## Calculated minimum direct gap and mean nearest-neighbour distance of films that contain oxygen

This table holds minimum direct gap and mean nearest-neighbour distance for 15 films that contain oxygen. The calculations used PBEsol as implemented in Quantum ESPRESSO 7.5.

| crystal | crystal structure | film | minimum direct gap (eV) | mean nearest-neighbour distance (Å) |
|---|---|---|---|---|
| In2O3(100) | Pbcn | 11.9 Å | 1.01 | 2.11 |
| Ag8SeO3(111) | – | 11 Å, Se at the surface | 0.64 | 2.09 |
| MgSnO3(11-20) | R-3 | 10.6 Å | 1.39 | 2.02 |
| MgZnCdO3(100) | Imm2 | 10.0 Å | 0.94 | 1.97 |
| MgZn2O3(11-20) | P3m1 | 9.7 Å | 1.65 | 1.92 |
| MgO(10-10) | wurtzite | 5.7 Å | 3.10 | 1.90 |
| ScNbO4(100) | Pmn2_1 | 8.5 Å | 2.52 | 1.89 |
| HfTiO4(100) | P-42_1m | 9.4 Å | 3.02 | 1.89 |
| TiO2(110) | rutile | 9.8 Å | 1.43 | 1.88 |
| ZrTiO4(110) | Pmc2_1 | 10.7 Å | 3.18 | 1.88 |
| LiNbO3(11-20) | R3c | 5.1 Å | 3.59 | 1.85 |
| AlInO3(010) | Cc | 12.1 Å | 2.20 | 1.81 |
| MgV2O6(010) | C2/m | 5.2 Å | 2.61 | 1.72 |
| NaScSi2O6(001) | C2/c | 10.3 Å | 2.42 | 1.70 |
| AlPO4(001) | P2_1 | 4.5 Å | 5.66 | 1.57 |

AlPO4(001) has the largest minimum direct gap, at 5.66 eV. Ag8SeO3(111) has the smallest minimum direct gap, at 0.64 eV. The mean nearest-neighbour distance and the minimum direct gap mostly run against each other: a larger mean nearest-neighbour distance usually means a smaller minimum direct gap. Not all crystals follow this. MgO(10-10) has a larger mean nearest-neighbour distance than AlInO3(010), 1.90 Å against 1.81 Å. Its minimum direct gap, 3.10 eV, is still larger than the 2.20 eV of AlInO3(010).